# Calculated surface energy, minimum direct gap, electron affinity and ionisation energy for films with (11-20) faces

This brief covers 7 films with (11-20) faces. Their surface energy, minimum direct gap, electron affinity and ionisation energy were calculated with LDA, run in VASP.

```
crystal,crystal structure,film,surface energy (J/m²),minimum direct gap (eV),electron affinity (eV),ionisation energy (eV)
SrHfN2(11-20),R-3m,4.9 Å,2.2,0.15,2.77,2.918
BaCa2Sb2(11-20),P-3m1,10.2 Å,0.7,1.20,2.84,3.959
MgSiO3(11-20),R-3,4.7 Å,1.7,3.94,3.10,6.956
GaAlP2(11-20),P3m1,3.8 Å,0.8,2.06,4.08,6.043
Be2Cd2HgTe5(11-20),R3m,6.4 Å,0.3,1.51,4.20,5.436
Ga3AsP2(11-20),P3m1,7.7 Å,0.9,1.41,4.40,5.370
In4As3N(11-20),R3m,6.1 Å,0.6,0.55,4.71,5.103
```

Where the minimum direct gap is larger, the ionisation energy is mostly higher too. BaCa2Sb2(11-20) and In4As3N(11-20) run against this: BaCa2Sb2(11-20) has the larger minimum direct gap (1.20 eV against 0.55 eV), yet its ionisation energy is lower, 3.959 eV against 5.103 eV.